Calculations with PBE in the unnamed plane-wave code give the density and volume per atom for the 11 crystals of space group I4/mmm that contain bromine in the table below. The mean atomic mass is fixed by the composition, so it is given here without any calculation.

| crystal | density (g/cm³) | volume per atom (Å³) | mean atomic mass (u) |
|---|---|---|---|
| K4SBr2 | 1.9 | 43.39 | 49.75 |
| K2Br | 1.9 | 45.52 | 52.70 |
| Sc2Br | 3.2 | 29.56 | 56.61 |
| BeBr3 | 3.6 | 28.58 | 62.18 |
| CoBr4 | 4.6 | 27.15 | 75.71 |
| ZnBr3 | 4.1 | 30.80 | 76.27 |
| RbBr3 | 3.4 | 39.78 | 81.30 |
| RbBr | 3.2 | 42.85 | 82.69 |
| AgBr3 | 4.3 | 33.85 | 86.90 |
| BiBr2 | 6.3 | 32.51 | 122.93 |
| Au2Br | 10.0 | 26.34 | 157.95 |

Of all the crystals in the table, K2Br has the largest volume per atom, 45.52 Å³, and Au2Br the smallest, 26.34 Å³. As a rule of thumb, a larger volume per atom goes with a lower density in this table, with some exceptions. AgBr3 and Sc2Br go against this. Although AgBr3 has the larger volume per atom of the two (33.85 Å³ and 29.56 Å³), its density of 4.3 g/cm³ is higher than the 3.2 g/cm³ of Sc2Br. One might expect AgBr3 to be less dense than Sc2Br, since each atom takes up more room. Its atoms, however, are heavier on average (86.90 u compared with 56.61 u), and this is why AgBr3 ends up denser. The same kind of exception appears with BiBr2 and BeBr3. Here BiBr2 is the one with the larger volume per atom, 32.51 Å³ as opposed to 28.58 Å³, yet the density of BiBr2, 6.3 g/cm³, is higher than the 3.6 g/cm³ found for BeBr3. Although BiBr2 has the larger volume per atom, it is the denser of the two. The reason is that its atoms are heavier on average, 122.93 u against 62.18 u for BeBr3.